**Data set of crystals that contain oxygen: density, mean nearest-neighbour distance and band gap**

The table below gives density, mean nearest-neighbour distance and band gap for 13 crystals that contain oxygen, calculated with PBE using VASP 6.6.1. The mean atomic mass in the table is not a result of the calculations. It follows directly from the formula.

```
crystal      structure  density (g/cm³)  mean atomic mass (u)  mean nearest-neighbour distance (Å)  band gap (eV)
TaAuO4            P2/c             9.45                 73.65                                 1.97            0.0
NbBiO4          Pmn2_1             5.64                 60.98                                 1.95            3.3
ZrTi2O            Cmmm             5.55                 50.74                                 2.25            0.0
Zn2SnO3           P3m1             5.66                 49.58                                 2.05            0.0
ZrHfNb2O8           Pm             7.14                 48.63                                 2.08            0.0
Li2NbOsO6           R3             6.17                 39.30                                 1.97            0.0
NaNbO2            P3m1             5.26                 36.97                                 2.17            0.0
AlGaCu2O4         C2/m             5.50                 35.97                                 1.90            1.3
BaTiAl2O6          R32             5.02                 33.52                                 1.93            1.6
Ca2MgZn3O6          R3             3.93                 33.05                                 2.03            1.7
NaGaO2          Pna2_1             3.77                 31.18                                 1.98            2.8
Mg2WMoH4O10         P1             3.69                 27.36                                 1.55            4.1
K2SnH6O6           R-3             3.01                 19.93                                 1.31            3.6
```

The band gap and the mean nearest-neighbour distance mostly move in opposite directions: a larger band gap usually comes with a smaller mean nearest-neighbour distance. NaGaO2 and AlGaCu2O4 go against this tendency. NaGaO2 has the larger band gap of the two (2.8 eV against 1.3 eV), yet its mean nearest-neighbour distance (1.98 Å) is larger than that of AlGaCu2O4 (1.90 Å). ZrTi2O has the largest mean nearest-neighbour distance in the table, at 2.25 Å. The smallest mean nearest-neighbour distance belongs to K2SnH6O6, at 1.31 Å.